**Crystals that contain silicon, calculated mean nearest-neighbour distance, bulk modulus and shear modulus**

Calculated values (PET-OMAD-S, UPET 0.3.1) of the mean nearest-neighbour distance, bulk modulus and shear modulus for 11 crystals that contain silicon follow.

```
crystal     structure  mean nearest-neighbour distance (Å)  bulk modulus (GPa)  shear modulus (GPa)
Li2HgSiSe4       Ama2                               2.3763               34.03                   12
BaHfInSi2        Cmmm                               2.7471               58.61                   22
TiSiO4          F-43m                               1.6549              112.28                   24
SiO2         P4_32_12                               1.6207               11.36                   37
Si7Ge            P3m1                               2.3574               82.90                   48
Si4Ge3SnC2       Imm2                               2.0921              103.26                   53
LaRu3SiSb       P-6m2                               2.6233              161.64                   68
ZrNb2RuSi4         Pm                               2.5139              175.60                   87
ZrSi5N8         F-43m                               1.8605              281.94                  130
VMo4Si10       I4/mmm                               2.5626              196.15                  156
Si3N4           Fd-3m                               1.8067              311.57                  246
```

The highest bulk modulus in the table belongs to Si3N4 (311.57 GPa), the lowest to SiO2 (11.36 GPa). As a rule, a higher bulk modulus goes with a higher shear modulus, though not in every case. The tendency fails for BaHfInSi2 and SiO2. Although BaHfInSi2 has the higher bulk modulus (58.61 GPa against 11.36 GPa), its shear modulus is lower (22 GPa against 37 GPa).